Here are calculated volume per atom and band gap for 15 crystals of space group I-4m2 that contain selenium. The calculations were done with PBE in VASP 6.6.1.

```json
[
  {"crystal": "Cd3SeS2", "volume per atom (Å³)": 27.4, "band gap (eV)": 0.8},
  {"crystal": "Be3Te2Se", "volume per atom (Å³)": 20.9, "band gap (eV)": 2.0},
  {"crystal": "Be3TeSe2", "volume per atom (Å³)": 19.1, "band gap (eV)": 2.2},
  {"crystal": "Cd3Se2S", "volume per atom (Å³)": 28.6, "band gap (eV)": 0.6},
  {"crystal": "CdHg2Se3", "volume per atom (Å³)": 30.5, "band gap (eV)": 0.0},
  {"crystal": "MgZn2TeSe2", "volume per atom (Å³)": 26.6, "band gap (eV)": 1.2},
  {"crystal": "ZnBe2Se3", "volume per atom (Å³)": 19.4, "band gap (eV)": 2.6},
  {"crystal": "Cd3Hg2Se5", "volume per atom (Å³)": 30.3, "band gap (eV)": 0.0},
  {"crystal": "Zn2BeSe3", "volume per atom (Å³)": 21.4, "band gap (eV)": 1.8},
  {"crystal": "Zn2Be3Se5", "volume per atom (Å³)": 19.8, "band gap (eV)": 2.4},
  {"crystal": "Zn2CdSe3", "volume per atom (Å³)": 25.5, "band gap (eV)": 0.8},
  {"crystal": "ZnCd2Se3", "volume per atom (Å³)": 27.6, "band gap (eV)": 0.6},
  {"crystal": "Be3Se2S", "volume per atom (Å³)": 16.4, "band gap (eV)": 2.7},
  {"crystal": "Cd3Te2Se", "volume per atom (Å³)": 34.2, "band gap (eV)": 0.5},
  {"crystal": "GaBiTe2Se", "volume per atom (Å³)": 41.0, "band gap (eV)": 0.0}
]
```

For the crystals that contain beryllium, 6 in all, the band gap averages 2.3 eV. For the remaining ones it averages 0.5 eV. Crystals with a larger band gap mostly have a smaller volume per atom, though not in every case. One case against the trend: for Cd3Te2Se the band gap is 0.5 eV and the volume per atom is 34.2 Å³, for Cd3Hg2Se5 the band gap is 0.0 eV and the volume per atom is 30.3 Å³. The larger band gap here comes with the larger volume per atom.